**Electron–phonon coupling constant, electron mean free path at 300 K, basal-plane Drude plasma energy and basal-plane product of resistivity and mean free path across a set of crystals that contain tungsten**

This section collects the electron–phonon coupling constant, electron mean free path at 300 K, basal-plane Drude plasma energy and basal-plane product of resistivity and mean free path of 15 crystals that contain tungsten. Every value was obtained from PBEsol calculations carried out in the unnamed code.

<table>
<tr><th>crystal</th><th>electron–phonon coupling λ</th><th>electron mean free path at 300 K (nm)</th><th>basal-plane Drude plasma energy (eV)</th><th>basal-plane product of resistivity and mean free path (×10⁻¹⁶ Ω m²)</th></tr>
<tr><td>AgIr2W (P4/mmm)</td><td>0.6</td><td>5</td><td>7.70</td><td>5.44</td></tr>
<tr><td>V2W (I4/mmm)</td><td>0.7</td><td>4</td><td>7.58</td><td>4.53</td></tr>
<tr><td>VW2N3 (R32)</td><td>0.6</td><td>5</td><td>6.09</td><td>7.20</td></tr>
<tr><td>WP (WC type)</td><td>0.3</td><td>11</td><td>5.64</td><td>11.89</td></tr>
<tr><td>TiWC2 (P-4m2)</td><td>0.6</td><td>5</td><td>5.21</td><td>9.59</td></tr>
<tr><td>Ti2NiW (P4/mmm)</td><td>0.5</td><td>4</td><td>5.13</td><td>7.55</td></tr>
<tr><td>TiWSi2Ge2 (P4mm)</td><td>0.3</td><td>10</td><td>4.82</td><td>12.83</td></tr>
<tr><td>Ta2CuW (P4/mmm)</td><td>0.6</td><td>4</td><td>4.79</td><td>9.25</td></tr>
<tr><td>Ta3Ru2W (P4/mmm)</td><td>1.0</td><td>4</td><td>4.32</td><td>10.78</td></tr>
<tr><td>Al5W (R32)</td><td>0.3</td><td>11</td><td>4.22</td><td>18.72</td></tr>
<tr><td>TaWMoAs3 (R3)</td><td>0.3</td><td>6</td><td>3.90</td><td>14.12</td></tr>
<tr><td>TiWC (I-4m2)</td><td>0.4</td><td>4</td><td>3.33</td><td>14.49</td></tr>
<tr><td>TiNbAlW (P4mm)</td><td>0.5</td><td>6</td><td>3.06</td><td>19.54</td></tr>
<tr><td>Nb2WCN2 (P-6m2)</td><td>0.2</td><td>8</td><td>3.06</td><td>17.32</td></tr>
<tr><td>WGe2 (I4/mmm)</td><td>0.4</td><td>8</td><td>2.91</td><td>27.64</td></tr>
</table>

On the whole, the basal-plane Drude plasma energy runs against the basal-plane product of resistivity and mean free path, with crystals of larger basal-plane product of resistivity and mean free path mostly showing a lower basal-plane Drude plasma energy. The trend does not hold for every pair. For WP the basal-plane product of resistivity and mean free path is 11.89 ×10⁻¹⁶ Ω m², larger than the 9.25 ×10⁻¹⁶ Ω m² of Ta2CuW, but the basal-plane Drude plasma energy of WP is 5.64 eV, which is higher than the 4.79 eV found for Ta2CuW. The basal-plane Drude plasma energy ranges from 2.91 eV for WGe2 to 7.70 eV for AgIr2W.